### Table of mean nearest-neighbour distance and elastic constant C12 for crystals of space group P-43m

The table below lists the mean nearest-neighbour distance and elastic constant C12 of 19 crystals of space group P-43m, calculated with PBE in VASP 6.6.1.

```
crystal     mean nearest-neighbour distance (Å)  C12 (GPa)
Na3LiBr4                                 2.6907         14
Sc3BePS4                                 2.3019         67
Ga3AlAs4                                 2.4840         44
In4SbAs3                                 2.7155         35
Ag4SO                                    2.1347         54
Mg4SnN4                                  2.0990         56
GeC7                                     1.6547        138
LiAg3Cl4                                 2.4860         26
Ge7Sn                                    2.5328         36
NaLi4Ag3S4                               2.6075         33
Na3CuCl4                                 2.4956         21
Al4PN3                                   2.0042        113
ZnHg3Se4                                 2.5839         40
Zr4Co4Sb3P                               2.5771         76
Mg4HfN4                                  2.1182         78
Li3NbS4                                  2.3765          2
Si7Sn                                    2.4127         51
K4SnS4                                   2.7933         10
Ti4GeC3                                  2.1233        114
```

The mean nearest-neighbour distance and the elastic constant C12 tend to move in opposite directions in this table, although not every pair of crystals follows the pattern. One exception is ZnHg3Se4, whose mean nearest-neighbour distance of 2.5839 Å is larger than the 2.3765 Å of Li3NbS4, whilst its elastic constant C12, 40 GPa, is higher than 2 GPa. Zr4Co4Sb3P is another exception. Its mean nearest-neighbour distance of 2.5771 Å is larger than the value of 2.4840 Å for Ga3AlAs4, yet its elastic constant C12, 76 GPa, is higher than that of Ga3AlAs4 (44 GPa). Calculations of this kind do not tell us whether all of these crystals can be made. Some of them exist only on paper.